# Calculated mean nearest-neighbour distance and formation energy for crystals that contain tungsten

For 16 crystals that contain tungsten we calculated the mean nearest-neighbour distance and formation energy with PBEsol, using GPAW, and the results are collected in the table below.

| crystal | structure | mean nearest-neighbour distance (Å) | formation energy (eV/atom) |
|---|---|---|---|
| WMoSi2Ge2 | Aem2 | 2.6218 | −0.310 |
| WMo4C5 | Amm2 | 2.1793 | −0.228 |
| HfWB | P3m1 | 2.2277 | −0.222 |
| Mg3WO6 | R-3 | 1.9473 | −2.570 |
| WS3 | P6/mmm | 2.3251 | −0.080 |
| Nb2W2Si3Ge | Pmm2 | 2.5658 | −0.225 |
| SrWO4 | I4_1/a | 1.9145 | −2.704 |
| AlPtW6 | P-4m2 | 2.5492 | −0.032 |
| Nb3W | Pmma | 2.7750 | −0.027 |
| WMoO5 | I4mm | 1.8621 | −1.891 |
| Ru2W2Si7Ge | Pm | 2.4972 | −0.361 |
| Ta3Nb4WC4 | P3m1 | 2.1660 | −0.550 |
| Ni8W | I4/mmm | 2.4753 | −0.083 |
| NbWSiC | R3m | 2.2606 | −0.231 |
| HfW2GeO8 | Immm | 1.9502 | −2.192 |
| WSiGe | C2/m | 2.6122 | −0.228 |

Nb3W stands out with the highest formation energy, −0.027 eV/atom, whereas the lowest value, −2.704 eV/atom, is found for SrWO4. The mean nearest-neighbour distance and the formation energy broadly rise together: a larger mean nearest-neighbour distance usually comes with a higher formation energy.

WMoSi2Ge2 and WS3 run against this tendency. Although the mean nearest-neighbour distance of WMoSi2Ge2 is larger, 2.6218 Å as against 2.3251 Å, its formation energy (−0.310 eV/atom) is lower than that of WS3 (−0.080 eV/atom). A further case is Ru2W2Si7Ge compared with HfWB: the mean nearest-neighbour distance of Ru2W2Si7Ge is larger (2.4972 Å against 2.2277 Å), and still its formation energy of −0.361 eV/atom is lower than the −0.222 eV/atom found for HfWB. The 4 crystals that contain oxygen have a mean formation energy of −2.339 eV/atom, compared with −0.215 eV/atom for the others.